# Table of minimum direct gap, density and volume per atom for crystals that contain indium

This table covers 9 crystals that contain indium. Listed are minimum direct gap, density and volume per atom, calculated at the PBE level with the unnamed plane-wave code. Mean atomic mass comes directly from the chemical formula, not from the calculations.

| crystal | minimum direct gap (eV) | mean atomic mass (u) | density (g/cm³) | volume per atom (Å³) |
|---|---|---|---|---|
| Al3In2Sb5 (R3m) | 0.334 | 91.94 | 4.690 | 32.549 |
| AlGaIn2P4 (P3m1) | 0.678 | 56.28 | 3.963 | 23.584 |
| In2CdO4 (spinel) | 0.979 | 58.01 | 6.671 | 14.438 |
| YGa9In2N12 (P1) | 1.188 | 46.42 | 5.957 | 12.940 |
| ZnIn2O4 (spinel) | 1.198 | 51.29 | 6.448 | 13.208 |
| LiInSe2 (Pna2_1) | 1.628 | 69.93 | 4.278 | 27.140 |
| MgIn2O4 (spinel) | 1.850 | 45.42 | 5.699 | 13.235 |
| AlInO3 (R32) | 2.609 | 37.96 | 5.784 | 10.899 |
| LiInTl2F6 (Fm-3m) | 4.083 | 64.45 | 6.788 | 15.767 |

Volume per atom is largest for Al3In2Sb5 (32.549 Å³) and smallest for AlInO3 (10.899 Å³). In most pairs of crystals, the one with the larger volume per atom also has the higher mean atomic mass. AlGaIn2P4 and In2CdO4 run against this tendency. AlGaIn2P4 has the larger volume per atom, 23.584 Å³ against 14.438 Å³, yet its mean atomic mass is lower: 56.28 u against 58.01 u. The 4 crystals that contain oxygen have a mean volume per atom of 12.945 Å³. The others average 22.396 Å³. PBE usually gives volumes slightly larger than measured, and so densities slightly too low.